**Single layers and their calculated mean nearest-neighbour distance, electron affinity and energy above the bulk**

For 11 single layers, the mean nearest-neighbour distance, electron affinity and energy above the bulk given here were obtained from PBE+D3(BJ) calculations carried out with the unnamed code.

```
crystal     mean nearest-neighbour distance (Å)  electron affinity (eV)  energy above the bulk (J/m²)
PbO                                      2.2481                   2.040                          0.39
Cu2WS4                                   2.2639                   4.048                          0.38
AlCl3                                    2.3338                   2.382                          0.18
Pt3Se4S2                                 2.4498                   4.341                          0.60
ZrSnS4                                   2.5608                   6.254                          0.35
Hf3Se2S4                                 2.5658                   5.062                          0.40
Zr3SnS8                                  2.5700                   6.455                          0.38
Hf4Se3S5                                 2.5739                   5.155                          0.41
ZrHf2Se4S2                               2.6007                   5.101                          0.42
GeSn2Se6                                 2.6187                   5.338                          0.36
ZrHfSnSe6                                2.6905                   5.600                          0.39
```

In general, a larger electron affinity goes along with a larger mean nearest-neighbour distance in this set. The tendency does not hold for every pair. ZrSnS4 has the larger electron affinity (6.254 eV against 5.101 eV for ZrHf2Se4S2), yet its mean nearest-neighbour distance of 2.5608 Å is smaller than that of ZrHf2Se4S2, at 2.6007 Å. Zr3SnS8 and GeSn2Se6 likewise depart from the tendency, since Zr3SnS8 has the larger electron affinity (6.455 eV versus 5.338 eV) while its mean nearest-neighbour distance of 2.5700 Å is smaller than the 2.6187 Å found for GeSn2Se6. The electron affinity ranges from 2.040 eV for PbO up to 6.455 eV for Zr3SnS8. The 4 crystals that contain tin have a mean electron affinity of 5.912 eV, while the remaining ones average 4.018 eV.